The table lists the outward shift of the neighbours and defect formation energy of 9 point defects in crystals that contain aluminium, calculated with PET-OMat-S in UPET.

| crystal | crystal structure | defect | mean outward shift of neighbours (Å) | defect formation energy (eV) |
|---|---|---|---|---|
| Al6Ag | C2/m | Al-on-Ag antisite, cell of 28 atoms | -0.02 | 0.0 |
| AlGaIn2S6 | R3 | Al-on-In antisite (site 2 of 2), cell of 30 atoms | -0.14 | -1.2 |
| Zr5Al2C3 | R-3m | Al-on-Zr antisite (site 2 of 3), cell of 30 atoms | -0.02 | 2.0 |
| AlInO3 | C2/m | Al-on-In antisite, cell of 30 atoms | -0.18 | -3.0 |
| TiNbAl2Ru4 | R-3m | Ru-on-Al antisite, cell of 32 atoms | -0.02 | 2.6 |
| AlSb | I-4m2 | Sb-on-Al antisite, +1.6% biaxial strain in the (001) plane, cell of 54 atoms | 0.24 | 1.7 |
| AlGa5As4P2 | R3 | Al-on-Ga antisite (next to 4 As), cell of 24 atoms | 0.00 | -0.3 |
| TiTaAl2 | Pmmm | Al-on-Ta antisite, cell of 32 atoms | -0.01 | -0.1 |
| Al5As3P2 | R3m | Al vacancy (site 3 of 5), cell of 69 atoms | -0.12 | 4.5 |

Of all entries, the defect formation energy of the Al vacancy in Al5As3P2 was highest (4.5 eV), and that of the Al-on-In antisite in AlInO3 was lowest (-3.0 eV). In these results, defect formation energy and outward shift of the neighbours did not appear to be related in any clear way.

The defects were neutral, and their energies were for atoms exchanged with the pure elements.